Table of Drude plasma energy, electron–phonon coupling constant and density of states near the Fermi level for crystals that contain tantalum

The table below lists Drude plasma energy, electron–phonon coupling constant and density of states near the Fermi level for 12 crystals that contain tantalum. All values were calculated with r2SCAN in the unnamed code.

| crystal | structure | Drude plasma energy (eV) | electron–phonon coupling λ | DOS within 0.2 eV of the Fermi level (states/eV per atom) |
|---|---|---|---|---|
| Ta3Cu2 | I4/mmm | 4.57 | 0.4 | 0.526 |
| TiTaC2 | R-3m | 6.33 | 0.5 | 0.284 |
| Ta3W | Fm-3m | 8.37 | 0.6 | 0.995 |
| Ta2NbMo3 | P4/mmm | 7.77 | 0.3 | 0.627 |
| TiTaAl2 | P4/mmm | 5.25 | 0.3 | 0.598 |
| TaMo5 | P4/mmm | 7.25 | 0.3 | 0.522 |
| TaW2CN2 | Amm2 | 4.31 | 0.7 | 0.342 |
| TiTaRuW | F-43m | 5.30 | 0.3 | 0.532 |
| TaWMo2 | Heusler | 7.42 | 0.2 | 0.436 |
| TaSiGe | F222 | 3.78 | 0.4 | 0.252 |
| TiTa2W | Heusler | 7.53 | 1.0 | 1.398 |
| ZrTaN2 | P-6m2 | 4.41 | 0.5 | 0.358 |

Crystals with a higher Drude plasma energy mostly have a higher density of states near the Fermi level as well. It is a tendency, not a strict rule. TaWMo2 and TiTaAl2 go against this. TaWMo2 has the higher Drude plasma energy, 7.42 eV against 5.25 eV. Yet its density of states near the Fermi level is lower, 0.436 states/eV per atom against 0.598 states/eV per atom. TiTaC2 and Ta3Cu2 form a further exception. TiTaC2 has 6.33 eV for its Drude plasma energy and Ta3Cu2 has 4.57 eV, so the Drude plasma energy of TiTaC2 is higher. Even so, TiTaC2 has a density of states near the Fermi level of 0.284 states/eV per atom, which is lower than the 0.526 states/eV per atom of Ta3Cu2. 3 crystals in the table contain molybdenum. Their mean Drude plasma energy is 7.48 eV, against 5.54 eV for the others.